For 13 crystals that contain fluorine, the band gaps were calculated with LAK using VASP, and the results are collected in the following table. All calculations start from structures relaxed earlier with PBEsol. Unlike the other columns, the mean atomic mass is not calculated but follows directly from the formula.

| crystal | band gap (eV) | mean atomic mass (u) |
|---|---|---|
| Ag5I4F (I4/mmm) | 0.78 | 107 |
| Ag5Br4F (I4/mmm) | 0.85 | 88 |
| Cs2TlWF6 (Fm-3m) | 0.00 | 77 |
| Ag5Cl4F (I4/mmm) | 1.05 | 70 |
| BaClF (P4/nmm) | 5.99 | 64 |
| SnF2 (P4_12_12) | 3.53 | 52 |
| CsKAg2F6 (I422) | 0.00 | 50 |
| K2PtF4 (Fmmm) | 0.00 | 50 |
| LiTaF3 (P6_3/mmc) | 0.00 | 49 |
| PdF2 (rutile) | 0.00 | 48 |
| CuSbF4 (Cmmm) | 0.00 | 44 |
| MgF2 (rutile) | 7.87 | 21 |
| NaLi2F3 (P-3m1) | 8.33 | 16 |

The band gap decreases steadily through Ag5Cl4F 1.05 eV, Ag5Br4F 0.85 eV, Ag5I4F 0.78 eV, where a single element descends its group. No clear relation between band gap and mean atomic mass appears in this table.